# Results for crystals of space group R-3m that contain copper: volumes per atom

The values of volumes per atom shown here for 10 crystals of space group R-3m that contain copper were obtained from calculations with SevenNet-0, run in SevenNet. The mean atomic mass depends only on the formula of a crystal and is therefore not part of the calculated results.

```
crystal,mean atomic mass (u),volume per atom (Å³)
GaCuO2,41.32,11.34
CuRhO2,49.61,12.20
CuMo,79.75,14.27
NaCu3O2,40.94,14.69
LiCuCl2,35.35,16.71
Sc4Al2CuIr,61.19,18.38
Er2Al3Cu,79.84,18.96
CuSbS2,62.36,19.08
CuSbSe2,85.81,21.76
CuSbTe2,110.13,25.95
```

Among these crystals, CuSbTe2 has the largest volume per atom, 25.95 Å³, and GaCuO2 has the smallest, 11.34 Å³. There is a general tendency for a higher mean atomic mass to go with a larger volume per atom. A departure from this pattern is seen for CuRhO2 and LiCuCl2. Their mean atomic masses are 49.61 u and 35.35 u, so CuRhO2 has the higher mean atomic mass, but the volumes per atom are 12.20 Å³ and 16.71 Å³, so the volume per atom of CuRhO2 is smaller. The same kind of deviation appears for CuMo and Sc4Al2CuIr. With 79.75 u, CuMo has the higher mean atomic mass of the two (against 61.19 u for Sc4Al2CuIr), and yet its volume per atom of 14.27 Å³ is smaller than the value of 18.38 Å³ for Sc4Al2CuIr. A steady increase in volume per atom appears in the series CuSbS2 19.08 Å³, CuSbSe2 21.76 Å³, CuSbTe2 25.95 Å³, in which only one element changes, each time to the next member of its group. Averaged over the 3 crystals that contain antimony, the volume per atom is 22.26 Å³, while the remaining crystals average 15.22 Å³.